This table collects calculated band gaps for 11 crystals that contain arsenic, obtained with PBE+D4 in VASP 6.6.1. A prior relaxation with PBE provided the crystal structures for these calculations. The mean atomic mass requires no calculation beyond the formula itself.

| crystal | structure | mean atomic mass (u) | band gap (eV) |
|---|---|---|---|
| GaInSbAs | P3m1 | 95.3 | 0.0 |
| AsH4F | P6_3mc | 16.3 | 4.9 |
| Al5As3P2 | R3m | 42.2 | 1.4 |
| Na3AsS4 | P-42_1c | 34.0 | 1.5 |
| AlAs | zinc blende | 51.0 | 1.5 |
| Li2Zn2AsP | R3m | 41.8 | 0.9 |
| K4Li2AsP | Amm2 | 34.5 | 0.8 |
| In6Sb3AsP2 | P31m | 99.3 | 0.0 |
| Mg4As2O9 | P-3c1 | 26.1 | 3.1 |
| AlBAs2 | R3m | 46.9 | 0.5 |
| Ga3As2P | Imm2 | 65.0 | 0.6 |

In this table, the mean atomic mass tends to fall as the band gap rises. Compare AlAs and K4Li2AsP: the band gap is 1.5 eV for AlAs and 0.8 eV for K4Li2AsP, yet the mean atomic mass of AlAs, 51.0 u, is higher than that of K4Li2AsP, 34.5 u.